### Density and lattice parameter a for a set of crystals of space group Pa-3

Here we consider 8 crystals of space group Pa-3 and report their density and lattice parameter a, which were calculated at the revTPSS level with VASP 6.6.1.

```
crystal  density (g/cm³)  a (Å)
SiP2                 3.2  5.690
P2C                  3.5  5.194
SnP2                 4.8  6.310
PdS2                 5.5  5.905
LiSb2                6.0  6.534
PdSe2                7.4  6.192
PdTe2                8.4  6.586
AuSb2                9.9  6.672
```

On the whole, the lattice parameter a is larger where the density is higher, although the trend is not strict. Among the departures from this tendency is P2C. Its density of 3.5 g/cm³ exceeds the 3.2 g/cm³ of SiP2, whereas its lattice parameter a (5.194 Å) is smaller than the 5.690 Å found for SiP2.